**Table of net spin moment per atom and density of states near the Fermi level for crystals of three elements**

For 9 crystals of three elements, we calculated the net spin moment per atom and density of states near the Fermi level with r2SCAN in the unnamed plane-wave code, and the results are listed in the table. The structures used here had already been relaxed with another method, PBEsol. The mean atomic mass in the table is not a calculated result. It follows directly from the chemical formula.

```
crystal	structure	net moment per atom (μB)	mean atomic mass (u)	DOS within 0.2 eV of the Fermi level (states/eV per atom)
Sr2RhO4	I4/mmm	0.15	48.88	0.301
Co2RhRu2	R3m	0.89	84.58	1.086
MnCoNi6	P4/mmm	1.24	58.25	0.876
Fe5Ni4Pt	P4/mmm	1.75	70.91	0.603
FeCoB2	I-4m2	0.45	34.10	0.313
MnCrAs2	Pnnm	1.49	64.19	0.480
YCo2Pb2	I4/mmm	0.52	124.23	0.819
Al2CoCu	P4/mmm	0.14	44.11	0.267
Co2Ni3Cu2	Cm	0.79	60.15	0.894
```

The highest density of states near the Fermi level in the table belongs to Co2RhRu2, at 1.086 states/eV per atom, and the lowest to Al2CoCu, at 0.267 states/eV per atom. As a rule, the crystals with a higher density of states near the Fermi level also have a higher mean atomic mass, though the rule is not strict. A counterexample is MnCoNi6, which has a higher density of states near the Fermi level than Fe5Ni4Pt (0.876 states/eV per atom against 0.603 states/eV per atom) and still a mean atomic mass that is lower (58.25 u against 70.91 u). Here is a further case. Compare Co2Ni3Cu2, whose density of states near the Fermi level is 0.894 states/eV per atom, with YCo2Pb2, whose density of states near the Fermi level is 0.819 states/eV per atom. Although Co2Ni3Cu2 has the higher density of states near the Fermi level, its mean atomic mass of 60.15 u is lower than the 124.23 u found for YCo2Pb2.